Below are 15 films that contain yttrium with their surface energy and mean nearest-neighbour distance. All values were calculated with PET-OMAD-S using UPET.

| crystal | crystal structure | film | surface energy (J/m²) | mean nearest-neighbour distance (Å) |
|---|---|---|---|---|
| LiYSi(10-10) | P-62m | 18.0 Å | 1.383 | 2.7391 |
| YAlO3(11-20) | R-3c | 5.3 Å | 1.283 | 1.9136 |
| YAuSn(110) | half-Heusler | 7.0 Å | 1.278 | 2.8144 |
| YCoO3(11-20) | R-3c | 8.0 Å | 1.267 | 1.9351 |
| YMgRu(010) | Cmcm | 4.5 Å | 1.186 | 2.7202 |
| Y2SeO2(11-20) | P-3m1 | 5.8 Å | 1.160 | 2.3173 |
| Y2Pd2Pb(100) | P4/mbm | 11.6 Å | 1.156 | 2.8323 |
| YSc2(11-20) | R-3m | 8.4 Å | 1.154 | 3.1353 |
| YZn4Au(11-20) | P6/mmm | 6.6 Å | 1.133 | 2.6407 |
| YOF(0001) | R-3m | 18.8 Å | 1.121 | 2.2941 |
| YSc2N3(110) | I4/mmm | 9.3 Å | 1.115 | 2.2056 |
| Y2C(10-11) | R-3m | 9.1 Å | 0.941 | 2.3804 |
| Li3YBi2(10-10) | P-3m1 | 16.1 Å | 0.849 | 2.8303 |
| Y3AlO6(010) | Cm | 6.9 Å | 0.826 | 2.0012 |
| KYS2(11-20) | R-3m | 10.1 Å | 0.762 | 2.7604 |

LiYSi(10-10) has the highest surface energy (1.383 J/m²), while KYS2(11-20) has the lowest surface energy (0.762 J/m²). In this table the mean nearest-neighbour distance and the surface energy show no clear relation. Compare LiYSi(10-10) and KYS2(11-20): close in mean nearest-neighbour distance (2.7391 Å, 2.7604 Å), they are well apart in surface energy (1.383 J/m², 0.762 J/m²).